Table of ionisation energy, minimum direct gap and electron affinity for films with (11-20) faces

Below are PBE+D3(BJ) values of ionisation energy, minimum direct gap and electron affinity for 10 films with (11-20) faces, all calculated with SIESTA 5.4.2. Lattice parameters and atomic positions were fixed at the values from an r2SCAN relaxation.

| crystal | crystal structure | film | ionisation energy (eV) | minimum direct gap (eV) | electron affinity (eV) |
|---|---|---|---|---|---|
| CaClF(11-20) | P6_3/mmc | 7.9 Å | 6.795 | 5.62 | 1.2 |
| CaSb2O6(11-20) | P-31m | 5.3 Å | 6.612 | 2.34 | 4.3 |
| MgZnSe2(11-20) | P3m1 | 10.4 Å | 5.976 | 2.54 | 3.4 |
| Al2AsP(11-20) | R3m | 5.9 Å | 5.235 | 0.34 | 4.9 |
| GaAlAs2(11-20) | R3m | 8.1 Å | 5.061 | 1.61 | 3.9 |
| In3AsP2(11-20) | P3m1 | 8.5 Å | 4.997 | 1.30 | 3.7 |
| InB3Sb2P2(11-20) | R3m | 9.3 Å | 4.684 | 0.64 | 4.3 |
| NaBiS2(11-20) | R-3m | 4.1 Å | 4.649 | 2.52 | 2.3 |
| CaAgAs(11-20) | P6_3/mmc | 8.8 Å | 3.711 | 0.37 | 3.3 |
| CsCd4P3(11-20) | R-3m | 10.9 Å | 3.693 | 0.29 | 3.4 |

In most cases, the higher the ionisation energy, the larger the minimum direct gap. Al2AsP(11-20) runs against this trend: its ionisation energy is higher than that of NaBiS2(11-20) (5.235 eV against 4.649 eV), yet its minimum direct gap is smaller (0.34 eV against 2.52 eV). Values of ionisation energy range from 3.693 eV for CsCd4P3(11-20) to 6.795 eV for CaClF(11-20).